**Computed electron affinity, layer spacing, band gap and energy above the bulk across sheets that contain selenium**

The table below lists the electron affinity, layer spacing, band gap and energy above the bulk of 10 sheets that contain selenium. All values were calculated with LDA in SIESTA 5.4.2.

| crystal | form | electron affinity (eV) | layer spacing (Å) | band gap (eV) | energy above the bulk (J/m²) |
|---|---|---|---|---|---|
| PbSeO3 | 2 layers | 3.03 | 4.0992 | 2.992 | 1.067 |
| PtSnSe2S2 | 2 layers | 4.98 | 5.3345 | 0.771 | 0.278 |
| Ti2Tl2AsPSe10 | 2 layers | 5.13 | 5.6235 | 0.714 | 0.257 |
| SnSe2 | 4 layers | 5.56 | 5.8319 | 0.326 | 0.299 |
| PbSe | 3 layers | 3.68 | 5.8543 | 0.888 | 0.471 |
| MoSe2 | 5 layers | 4.47 | 6.4200 | 0.868 | 0.281 |
| WMoSe4 | 4 layers | 4.36 | 6.4203 | 0.953 | 0.297 |
| Ga2SeS | 2 layers | 3.88 | 7.7227 | 1.771 | 0.210 |
| GaIn2Se3 | 2 layers | 4.49 | 8.0645 | 1.153 | 0.230 |
| Y2Se3 | 3 layers | 5.00 | 9.4075 | 1.656 | 0.179 |

As a rule, where the electron affinity is larger, the band gap is smaller. Y2Se3 and PbSe go against this tendency: Y2Se3 has the larger electron affinity (5.00 eV against 3.68 eV), yet its band gap is larger, 1.656 eV against 0.888 eV. In the band gap column, the top value is found for PbSeO3 and the bottom value for SnSe2, 2.992 eV and 0.326 eV respectively.